Computed lattice parameter c, formation energy and volume per atom for crystals of space group I-4 that contain carbon

Here we summarize SevenNet-l3i5 calculations in SevenNet 0.13.0 of the lattice parameter c, formation energy and volume per atom for 8 crystals of space group I-4 that contain carbon. Unlike the other columns, the mean atomic mass is taken from the formula rather than calculated.

| crystal | mean atomic mass (u) | c (Å) | formation energy (eV/atom) | volume per atom (Å³) |
|---|---|---|---|---|
| GeCO4 | 25 | 6.733 | -1.277 | 11.45 |
| HfSi4C5 | 35 | 4.489 | -0.229 | 11.28 |
| ZrSi4C5 | 26 | 4.499 | -0.195 | 11.34 |
| Si4GeC5 | 25 | 4.432 | -0.138 | 10.86 |
| Si4SnC5 | 29 | 4.523 | -0.016 | 11.47 |
| Si9C | 26 | 5.295 | 0.097 | 18.32 |
| Si4PbC5 | 38 | 4.564 | 0.157 | 11.70 |
| Sn9C | 108 | 6.307 | 0.279 | 31.17 |

As a rule, the volume per atom is larger where the lattice parameter c is larger, with some exceptions. One exception is GeCO4, with a lattice parameter c of 6.733 Å and a volume per atom of 11.45 Å³, compared with Si9C, with a lattice parameter c of 5.295 Å and a volume per atom of 18.32 Å³. Its lattice parameter c is larger, but its volume per atom is smaller.